## Calculated ionisation energy and minimum direct gap for films with (110) faces

All values in the table are calculated results: the ionisation energy and minimum direct gap of 7 films with (110) faces, obtained with vdW-DF-cx in SIESTA. Before these calculations, the crystal structures had been relaxed with PBEsol.

| crystal | crystal structure | film | ionisation energy (eV) | minimum direct gap (eV) |
|---|---|---|---|---|
| BaLi4P2(110) | I4_1/amd | 8.2 Å | 2.856 | 0.232 |
| ZrHfO4(110) | I4_1/a | 3.6 Å | 6.011 | 3.727 |
| SnPb4Se5(110) | I4/mmm | 12.1 Å | 4.248 | 0.802 |
| BPC2(110) | P222_1 | 11.4 Å | 5.088 | 0.425 |
| SiGeO4(110) | C222_1 | 10.0 Å | 8.024 | 3.889 |
| Ge2N2O(110) | Cmc2_1 | 9.8 Å | 6.531 | 2.110 |
| HfSiO4(110) | F-43m | 8.7 Å | 5.670 | 0.825 |

Looking at the minimum direct gap, the two ends are SiGeO4(110) (3.889 eV) and BaLi4P2(110) (0.232 eV). Most of the time, the crystals whose ionisation energy is higher are also the ones whose minimum direct gap is larger. One case that goes against this is BPC2(110) compared with SnPb4Se5(110). With an ionisation energy of 5.088 eV against 4.248 eV, BPC2(110) has the higher ionisation energy, but its minimum direct gap of 0.425 eV is smaller than the 0.802 eV of SnPb4Se5(110). For the 4 crystals in the table that contain oxygen, the mean minimum direct gap comes to 2.638 eV. For all the others it is 0.486 eV.